**Calculated electron affinity and minimum direct gap for films with (0001) faces**

This brief covers 9 films with (0001) faces. The electron affinity and minimum direct gap in the table come from my HSE06@PBE calculations in GPAW 26.7.0. The geometries come from an earlier relaxation with r2SCAN.

| crystal | crystal structure | film | electron affinity (eV) | minimum direct gap (eV) |
|---|---|---|---|---|
| BeF2(0001) | P3_121 | 5.2 Å | 1.91 | 9.6 |
| LaCl3(0001) | P6_3/m | 8.7 Å | 1.52 | 6.6 |
| SiO2(0001) | P3_221 | 5.5 Å | 4.12 | 5.6 |
| SnO2(0001) | P3_221 | 10.4 Å | 5.26 | 3.5 |
| C(0001) | P6_3/mmc | 12.5 Å, H-capped | 0.68 | 3.0 |
| Si3N4(0001) | P6_3/m | 4.4 Å | 4.03 | 2.9 |
| In2O3(0001) | R-3c | 12.3 Å | 4.67 | 2.7 |
| SiGe(0001) | P-6m2 | 6.4 Å, H-capped | 3.24 | 1.9 |
| Na3Sb(0001) | P6_3/mmc | 14.3 Å | 2.07 | 1.1 |

Sorting by minimum direct gap does not bring the electron affinity into any recognisable order. The 3 crystals that contain oxygen have a mean electron affinity of 4.68 eV. The others average 2.24 eV. The largest electron affinity in the table belongs to SnO2(0001), at 5.26 eV, and the smallest to C(0001), at 0.68 eV.